### Distance to the site's neighbours, density of states near the Fermi level and change in volume per atom of point defects in crystals that contain tin

For 10 point defects in crystals that contain tin, the table gives the distance to the site's neighbours, density of states near the Fermi level and change in volume per atom that PBE+D3(BJ) calculations in GPAW 26.7.0 yield.

| crystal | crystal structure | defect | mean distance to neighbours (Å) | DOS within 0.4 eV of the Fermi level (states/eV per atom) | change in volume (%) |
|---|---|---|---|---|---|
| Ti2Sn2Te3S5 | Pm | 20% Cl | 2.763 | 0.35 | 3.753 |
| PtSnSe4 | P-3m1 | In-doped, cell of 24 atoms | 2.734 | 0.19 | -1.648 |
| Sn2TeSeS2 | P3m1 | 25% Bi, −0.75% biaxial strain in the (0001) plane | 2.991 | 0.31 | 2.081 |
| Sn4Te3S5 | Cm | 12.5% Al | 2.543 | 0.25 | -2.004 |
| TiNbSn2S8 | P3m1 | 12.5% As | 2.632 | 0.34 | -0.748 |
| SnTeS | P3m1 | 25% Ga | 2.883 | 0.41 | -0.445 |
| CdSn5O6 | Pm | 16.7% N | 2.198 | 0.17 | -1.533 |
| TaSnSe4 | P2/m | Ga-doped, cell of 24 atoms | 2.638 | 0.33 | -1.527 |
| Cu5AuSn6 | P-3m1 | 16.7% In | 2.744 | 0.33 | -0.817 |
| TiSnSe4 | P-3m1 | 25% Bi | 3.285 | 0.45 | 3.636 |

As a rule, the change in volume per atom is larger where the distance to the site's neighbours is larger. Compare In-doped PtSnSe4 with TiNbSn2S8 with 12.5% As: the distance to the site's neighbours is 2.734 Å for In-doped PtSnSe4 and 2.632 Å for TiNbSn2S8 with 12.5% As, while the change in volume per atom is -1.648 % and -0.748 %. So the crystal with the larger distance to the site's neighbours here has the smaller change in volume per atom.